The table below gives the Fermi velocity and density of states near the Fermi level of 10 crystals that contain tungsten, which I calculated with PBE in Elk 10.4.9. All structures used here had first been relaxed with PBEsol. I did not calculate the mean atomic mass. It follows from the chemical formula.

| crystal | structure | mean Fermi velocity (×10⁵ m/s) | DOS within 0.2 eV of the Fermi level (states/eV per atom) | mean atomic mass (u) |
|---|---|---|---|---|
| TaW2 | I4/mmm | 8.279 | 0.4 | 182.88 |
| NbW3 | P4/mmm | 8.027 | 0.4 | 161.11 |
| WMoN2 | P-3m1 | 7.434 | 0.4 | 76.95 |
| NbWMo2 | Heusler | 7.282 | 0.5 | 117.16 |
| WP | WC type | 6.885 | 0.4 | 107.41 |
| WMo | CsCl type | 6.428 | 0.5 | 139.90 |
| ZrWN2 | R-3m | 6.317 | 0.5 | 75.77 |
| ZrWN2 | P-6m2 | 6.161 | 0.4 | 75.77 |
| W2SiGe | P-6m2 | 4.688 | 0.3 | 117.10 |
| ZrWC2 | P-6m2 | 3.078 | 0.6 | 74.77 |

Crystals with a higher mean atomic mass mostly have a higher Fermi velocity as well. The tendency does not hold for WMo and WMoN2. Although WMo has the higher mean atomic mass, 139.90 u compared with 76.95 u, its Fermi velocity of 6.428 ×10⁵ m/s is lower than the 7.434 ×10⁵ m/s of WMoN2. There is a further exception in my results. For W2SiGe I obtain a mean atomic mass of 117.10 u and a Fermi velocity of 4.688 ×10⁵ m/s, whereas for ZrWN2 (R-3m) the values are 75.77 u and 6.317 ×10⁵ m/s. So W2SiGe has the higher mean atomic mass, yet its Fermi velocity is lower than that of ZrWN2 (R-3m). Taking only the 3 crystals that contain zirconium, the mean Fermi velocity is 5.185 ×10⁵ m/s, compared with 7.003 ×10⁵ m/s for all other entries. TaW2 has the highest Fermi velocity in the table, at 8.279 ×10⁵ m/s, and ZrWC2 the lowest, at 3.078 ×10⁵ m/s. Although the mean atomic mass of ZrWN2 (R-3m) (75.77 u) is close to that of ZrWC2 (74.77 u), their values of Fermi velocity, 6.317 ×10⁵ m/s and 3.078 ×10⁵ m/s, are well separated.